This table covers 8 crystals that contain lanthanum. Their maximum zone-centre phonon frequency without LO shift, mean nearest-neighbour distance and minimum optical phonon frequency come from PBE calculations run in SIESTA. Unlike the other columns, the mean atomic mass follows directly from the formula.

```json
[
  {"crystal": "La2ZnAu (P4/mmm)", "max. phonon at Γ, no LO shift (cm⁻¹)": 134.7, "mean nearest-neighbour distance (Å)": 3.251, "mean atomic mass (u)": 135.04, "min. optical phonon at Γ (cm⁻¹)": 61},
  {"crystal": "LaIn3 (Cu3Au type)", "max. phonon at Γ, no LO shift (cm⁻¹)": 138.0, "mean nearest-neighbour distance (Å)": 3.397, "mean atomic mass (u)": 120.84, "min. optical phonon at Γ (cm⁻¹)": 66},
  {"crystal": "LaAl3Ag2 (P6/mmm)", "max. phonon at Γ, no LO shift (cm⁻¹)": 367.6, "mean nearest-neighbour distance (Å)": 2.830, "mean atomic mass (u)": 72.60, "min. optical phonon at Γ (cm⁻¹)": 85},
  {"crystal": "La2SnPbO6 (R-3)", "max. phonon at Γ, no LO shift (cm⁻¹)": 556.5, "mean nearest-neighbour distance (Å)": 2.227, "mean atomic mass (u)": 69.97, "min. optical phonon at Γ (cm⁻¹)": 77},
  {"crystal": "LaTaO4 (P-4m2)", "max. phonon at Γ, no LO shift (cm⁻¹)": 632.9, "mean nearest-neighbour distance (Å)": 2.179, "mean atomic mass (u)": 63.98, "min. optical phonon at Γ (cm⁻¹)": -215},
  {"crystal": "LaTa2AlO8 (P2)", "max. phonon at Γ, no LO shift (cm⁻¹)": 799.4, "mean nearest-neighbour distance (Å)": 1.966, "mean atomic mass (u)": 54.65, "min. optical phonon at Γ (cm⁻¹)": 51},
  {"crystal": "LaScF6 (P-3m1)", "max. phonon at Γ, no LO shift (cm⁻¹)": 549.6, "mean nearest-neighbour distance (Å)": 2.225, "mean atomic mass (u)": 37.23, "min. optical phonon at Γ (cm⁻¹)": -178},
  {"crystal": "Li6LaSc (R-3m)", "max. phonon at Γ, no LO shift (cm⁻¹)": 344.9, "mean nearest-neighbour distance (Å)": 2.900, "mean atomic mass (u)": 28.19, "min. optical phonon at Γ (cm⁻¹)": 27}
]
```

In most pairs, the crystal with the higher maximum zone-centre phonon frequency without LO shift has the smaller mean nearest-neighbour distance. The tendency fails for LaIn3 and La2ZnAu. Although LaIn3 has the higher maximum zone-centre phonon frequency without LO shift, 138.0 cm⁻¹ against 134.7 cm⁻¹, its mean nearest-neighbour distance of 3.397 Å is larger than the 3.251 Å of La2ZnAu.

In the phonon frequency table, a negative entry stands for an imaginary frequency, which means the structure is not stable as given.